We run the chgnet package with CHGNet 0.3.0 on 13 crystals that contain ruthenium and report their calculated minimum optical phonon frequency, density and maximum zone-centre phonon frequency without LO shift in the table. The mean atomic mass does not come from the calculations but follows from the formula.

| crystal | structure | min. optical phonon at Γ (cm⁻¹) | density (g/cm³) | mean atomic mass (u) | max. phonon at Γ, no LO shift (cm⁻¹) |
|---|---|---|---|---|---|
| IrRu | WC type | 95.79 | 17.144 | 147 | 147.9 |
| NiRu | P4/mmm | 134.96 | 10.762 | 80 | 181.3 |
| RuSi | P2_13 | 48.83 | 8.166 | 65 | 233.1 |
| Ti2FeRuO6 | R3 | 73.01 | 5.378 | 35 | 466.2 |
| LaRu2SbO6 | R32 | −111.37 | 7.498 | 56 | 530.2 |
| CsGaRu2O6 | P4/mmm | −66.07 | 6.179 | 50 | 614.8 |
| Ru3O4 | Fd-3m | −99.11 | 7.712 | 52 | 637.7 |
| FeRuBi2O6 | P4/mmm | −259.91 | 8.864 | 67 | 665.1 |
| TaIr2RuO8 | Cmm2 | 35.18 | 9.759 | 66 | 673.4 |
| Ba2TaRuO6 | Fm-3m | −35.04 | 7.819 | 65 | 692.1 |
| SrCaRu2O6 | P4/mmm | −214.25 | 5.713 | 43 | 708.8 |
| SrTiRu2O6 | P4/mmm | −302.43 | 6.126 | 43 | 757.0 |
| AlRuBi2O6 | P4/mmm | −287.19 | 8.958 | 64 | 761.2 |

At 134.96 cm⁻¹, the minimum optical phonon frequency of NiRu exceeds that of every other crystal here, and at −302.43 cm⁻¹, the minimum optical phonon frequency of SrTiRu2O6 falls below all the rest. Crystals with a higher minimum optical phonon frequency mostly have a lower maximum zone-centre phonon frequency without LO shift. One exception involves TaIr2RuO8 and LaRu2SbO6. The minimum optical phonon frequency of TaIr2RuO8 is higher (35.18 cm⁻¹ against −111.37 cm⁻¹), but its maximum zone-centre phonon frequency without LO shift is higher (673.4 cm⁻¹ against 530.2 cm⁻¹). The phonon table uses negative numbers for imaginary frequencies. Each of these signals that the structure, as given, is not stable in this form.